# Films with (110) faces that contain sulfur: surface energy and band gap

For 14 films with (110) faces that contain sulfur we calculated the surface energy and band gap with PBE in Quantum ESPRESSO, and the results are gathered in the table below.

| crystal | crystal structure | film | surface energy (J/m²) | band gap (eV) |
|---|---|---|---|---|
| AgPS3(110) | C2/m | 5.7 Å | 0.039 | 1.53 |
| MgSnS2(110) | P4/mmm | 5.6 Å | 0.142 | 0.93 |
| PbSnS2(110) | Pmc2_1 | 14.8 Å | 0.197 | 1.24 |
| SnS2(110) | Fd-3m | 10.5 Å | 0.294 | 0.88 |
| Sr2SeS(110) | P4/mmm | 9.3 Å | 0.351 | 2.48 |
| AlCuS2(110) | I-42d | 3.8 Å | 0.383 | 2.59 |
| MoSO(110) | half-Heusler | 5.9 Å | 0.389 | 0.00 |
| CuInS2(110) | I-42d | 5.9 Å | 0.393 | 0.90 |
| ReMoTe2S2(110) | Imm2 | 5.1 Å | 0.452 | 0.00 |
| Zn3SO2(110) | Cmc2_1 | 10.4 Å | 0.522 | 1.69 |
| PbS(110) | rock salt | 6.4 Å | 0.576 | 0.00 |
| ZrS(110) | P4/nmm | 10.2 Å | 0.593 | 0.00 |
| BeS(110) | zinc blende | 8.6 Å | 0.626 | 2.71 |
| BaS(110) | rock salt | 13.7 Å | 0.648 | 1.93 |

A similar surface energy does not guarantee a similar band gap, as AlCuS2(110) and MoSO(110) show. Their surface energy values are 0.383 J/m² and 0.389 J/m², but their band gap values are 2.59 eV and 0.00 eV. The band gap does not follow the surface energy in any recognisable pattern across this set.